This brief covers 16 crystals of space group I4mm that contain gold. The formation energy and volume per atom in the table come from my PBE calculations in VASP 6.6.1. Mean atomic masses come from the chemical formulas and are not part of the computed results.

```
crystal	mean atomic mass (u)	formation energy (eV/atom)	volume per atom (Å³)
Au6Pt6W3Mo	187.5	0.33	16.5
Au3Pt3WMo	182.0	0.29	16.5
Au6Pt6WMo3	176.5	0.23	16.7
Fe2Co2Au3	117.2	0.12	14.4
InCu2AuSn2	112.7	0.00	20.3
CuAgAu	122.8	-0.01	15.9
Cu2AgAuSn2	111.6	-0.03	18.9
InAuSn	143.5	-0.07	23.8
NiCu2AuSn2	103.4	-0.08	17.0
Cu2AuPdSn2	111.3	-0.18	17.9
Dy9Mn7Au14	153.5	-0.32	21.2
La5Mn4Al15Au	60.6	-0.33	20.8
La5Al15Fe4Au	60.8	-0.36	20.1
SrAuSi3	73.8	-0.37	19.7
LaAl3Au	83.4	-0.67	21.1
KLi2AuO2	47.0	-1.27	14.9
```

Of all entries, Au6Pt6W3Mo shows the highest formation energy, 0.33 eV/atom. At the other end is KLi2AuO2, with −1.27 eV/atom. I see a tendency for a higher mean atomic mass to go with a higher formation energy. It is not without exceptions.

Compare Dy9Mn7Au14 with InCu2AuSn2: Dy9Mn7Au14 has the higher mean atomic mass (153.5 u versus 112.7 u), but a formation energy (−0.32 eV/atom) that is lower than that of InCu2AuSn2 (0.00 eV/atom). LaAl3Au compared with La5Mn4Al15Au is a further case. Its mean atomic mass is higher (83.4 u vs. 60.6 u), and its formation energy is nevertheless lower (−0.67 eV/atom vs. −0.33 eV/atom). Mean formation energy: 0.28 eV/atom for the 3 crystals that contain molybdenum, −0.27 eV/atom for all others.